Calculated change in volume per atom, substitution energy and maximum gap near the Fermi level of point defects in crystals that contain arsenic

We calculated the change in volume per atom, substitution energy and maximum gap near the Fermi level of 6 point defects in crystals that contain arsenic. The method was r2SCAN+D3(BJ)-ATM, and the program was the unnamed code. The results are in the table.

```
crystal,crystal structure,defect,change in volume (%),substitution energy (eV),max. gap near the Fermi level (eV)
In6As5P,P3m1,"C-doped, cell of 48 atoms",-2.26,3.4,0.2
Al2InAsP2,P3m1,"Si-doped, cell of 54 atoms",0.00,2.4,1.5
Ga3AlAs4,P-4m2,"Ge-doped, +1% biaxial strain in the (001) plane, cell of 32 atoms",0.35,1.6,0.8
Al5In2As4P3,R3m,"Te-doped, cell of 42 atoms",1.51,1.6,1.4
BeSnAsP,Cc,"Al-doped, cell of 32 atoms",1.81,0.5,1.0
Sb2AsS2,C2/m,"Bi-doped, cell of 30 atoms",2.47,0.3,0.4
```

Change in volume per atom and substitution energy tended to move in opposite directions. A larger change in volume per atom usually came with a lower substitution energy. The defects were neutral. Their energies were taken for atoms exchanged with the pure elements.